Computed volume per atom, maximum atomic spin moment and density of selected crystals that contain iron

The following volume per atom, maximum atomic spin moment and density of 6 crystals that contain iron come from calculations I ran in the unnamed plane-wave code with r2SCAN.

| crystal | structure | volume per atom (Å³) | max. spin moment of an atom (μB) | density (g/cm³) |
|---|---|---|---|---|
| FeCoSi | P-3m1 | 10.68 | 2.94 | 7.40 |
| AlFe6SnC2 | P4/mmm | 11.35 | 2.03 | 7.39 |
| Fe3P | I-4 | 11.38 | 2.75 | 7.24 |
| Al2InFe3Co6 | Immm | 11.92 | 3.00 | 8.01 |
| Fe2NiPt5 | I4/mmm | 14.18 | 3.54 | 16.77 |
| FeAu7 | Im-3m | 17.10 | 3.24 | 17.41 |

Of all entries, Fe2NiPt5 shows the largest maximum atomic spin moment (3.54 μB) and AlFe6SnC2 the smallest (2.03 μB). I see a general tendency for maximum atomic spin moment and density to increase together. Fe3P and AlFe6SnC2 go against this: Fe3P has the larger maximum atomic spin moment of the two (2.75 μB against 2.03 μB), yet its density is lower (7.24 g/cm³ against 7.39 g/cm³).